# Table of minimum direct gaps for crystals of three elements

The following table holds the minimum direct gaps of 7 crystals of three elements. The values come from calculations in VASP with TASK. The crystal structures were relaxed beforehand with r2SCAN+D3(BJ). The mean atomic mass is taken from the formula, not calculated.

```
crystal   structure  minimum direct gap (eV)  mean atomic mass (u)
PTeI           P3m1                    1.082                 95.16
SnSeS          P3m1                    1.676                 76.58
ZrHf4S10       C2/m                    1.799                 75.05
HfSnS4        P-3m1                    2.511                 70.91
WMoS4            Cm                    1.917                 68.01
GaIn3S4          Cm                    2.026                 67.80
ZrHfS4        P-3m1                    2.257                 66.33
```

Crystals with a larger minimum direct gap tend to have a lower mean atomic mass. The tendency does not hold for HfSnS4 compared with GaIn3S4. Although the minimum direct gap of HfSnS4 is larger, at 2.511 eV against 2.026 eV, its mean atomic mass of 70.91 u is higher than the 67.80 u of GaIn3S4. HfSnS4 shows the largest minimum direct gap in the table, 2.511 eV. The smallest minimum direct gap, 1.082 eV, belongs to PTeI. The mean minimum direct gap is 2.189 eV among the 3 crystals that contain hafnium and 1.675 eV among the others.